The table below lists mean nearest-neighbour distance and surface energy for 16 films that contain magnesium. All values were calculated with PET-OMat-S in UPET 0.3.1.

```
crystal            crystal structure    film  mean nearest-neighbour distance (Å)  surface energy (J/m²)
KMgAs(11-20)                  P6_3mc   4.5 Å                                2.706                   0.35
Mg3Hg2SeS4(11-20)                R3m   8.2 Å                                2.459                   0.32
MgZnSeS(11-20)                  P3m1   4.1 Å                                2.337                   0.34
MgAg3(111)                Cu3Au type   7.1 Å                                2.929                   0.76
MgSiAs2(11-20)                  P3m1   6.0 Å                                2.412                   0.33
MgAl(10-10)                     R-3m   8.8 Å                                2.858                   0.69
Mg2Zn(10-10)                   P-62m  13.9 Å                                2.840                   0.62
MgNiBi(110)             half-Heusler   8.9 Å                                2.610                   0.79
Mg4Ni3(001)                     C2/m  10.7 Å                                2.488                   0.81
Mg3Cd2O5(010)                   Immm   8.9 Å                                2.176                   0.60
KMgSb(100)                    P4/nmm   9.7 Å                                3.076                   0.39
MgTiIn2N4(11-20)               P-6m2   5.3 Å                                2.026                   1.37
MgSiO3(11-20)                    R3c   7.3 Å                                1.739                   0.87
MgO(001)                   rock salt  10.5 Å                                2.121                   0.89
MgScGe2(010)                    Amm2   4.0 Å                                2.641                   1.04
MgZn3Se2S2(11-20)               P3m1   8.0 Å                                2.370                   0.30
```

The surface energy of MgTiIn2N4(11-20) is the highest in the set (1.37 J/m²). The surface energy of MgZn3Se2S2(11-20) is the lowest (0.30 J/m²). There is no clear trend between the surface energy and the mean nearest-neighbour distance here. Mean surface energy: 0.32 J/m² for the 3 crystals that contain selenium, 0.73 J/m² for the rest.